This table holds effective electron mass, effective hole mass, density and minimum direct gap for 11 crystals that contain selenium. The values come from r2SCAN calculations in GPAW.

```
crystal	structure	electron mass (mₑ)	hole mass (mₑ)	density (g/cm³)	minimum direct gap (eV)
Pb2SeS	P4/nmm	0.16	0.14	7.789	0.592
MgZnTeSe	Pmm2	0.18	0.38	4.457	1.832
MgPb2Se3	P-3m1	0.25	0.21	7.074	0.946
Ge5SnTeSe5	P3m1	0.28	0.50	5.582	0.593
Zn2Pb2SeS3	P3m1	0.78	0.73	5.564	1.376
In4SeC2S	I-4	0.08	0.18	5.790	0.809
AlAgSeS	I2_12_12_1	0.21	1.05	4.463	2.141
ZnCd2HgSe4	P3m1	0.07	0.19	6.106	0.587
CaCu2GeSe4	I-42m	0.18	0.76	4.797	1.024
Zn4SeS3	Pm	0.18	0.45	4.484	2.396
LiAlSe2	R3m	0.21	0.73	3.432	1.292
```

The density is highest for Pb2SeS (7.789 g/cm³) and lowest for LiAlSe2 (3.432 g/cm³). As a rule, a larger minimum direct gap goes with a lower density in this table.

Zn4SeS3 runs against this: its minimum direct gap is larger than that of LiAlSe2 (2.396 eV against 1.292 eV), but its density is higher (4.484 g/cm³ against 3.432 g/cm³). Mean density: 6.809 g/cm³ for the 3 crystals that contain lead, 4.889 g/cm³ for the rest.